Maximum shift of a host atom, outward shift of the neighbours and defect formation energy of point defects in crystals that contain chromium

The table below lists 6 point defects in crystals that contain chromium. For each crystal it gives the maximum shift of a host atom, outward shift of the neighbours and defect formation energy. All values were calculated with r2SCAN+rVV10 in the unnamed code.

```
crystal   crystal structure                                      defect  max. shift of a host atom (Å)  mean outward shift of neighbours (Å)  defect formation energy (eV)
CrO3                   Ama2                Cr vacancy, cell of 31 atoms                           1.02                                −0.292                          2.55
VCrP2Se8                 C2  Se vacancy (site 2 of 4), cell of 35 atoms                           0.32                                 0.004                          1.82
CrFeO3                  R-3         Fe-on-Cr antisite, cell of 40 atoms                           0.03                                 0.025                          1.87
TiCrC2                 R-3m                Cr vacancy, cell of 27 atoms                           0.08                                 0.028                          4.64
CrPS4                  C2/m                Cr vacancy, cell of 35 atoms                           0.27                                 0.083                          5.11
CrSBr                  Pmmn                Cr vacancy, cell of 35 atoms                           0.23                                 0.087                          5.03
```

The defect formation energy is highest for the Cr vacancy in CrPS4. Its value is 5.11 eV. The defect formation energy is lowest for the Se vacancy in VCrP2Se8. Its value is 1.82 eV. There is a tendency in the table. Crystals with a larger outward shift of the neighbours generally show a higher defect formation energy. It holds for most crystals, but not necessarily for all. Be careful with this trend. For the Se vacancy in VCrP2Se8, the outward shift of the neighbours is 0.004 Å and the defect formation energy is 1.82 eV. For the Cr vacancy in CrO3, the outward shift of the neighbours is −0.292 Å and the defect formation energy is 2.55 eV. Here the larger outward shift of the neighbours comes with a defect formation energy that is lower. We treat only neutral defects. The defect energies are given for exchange of atoms with the pure elements.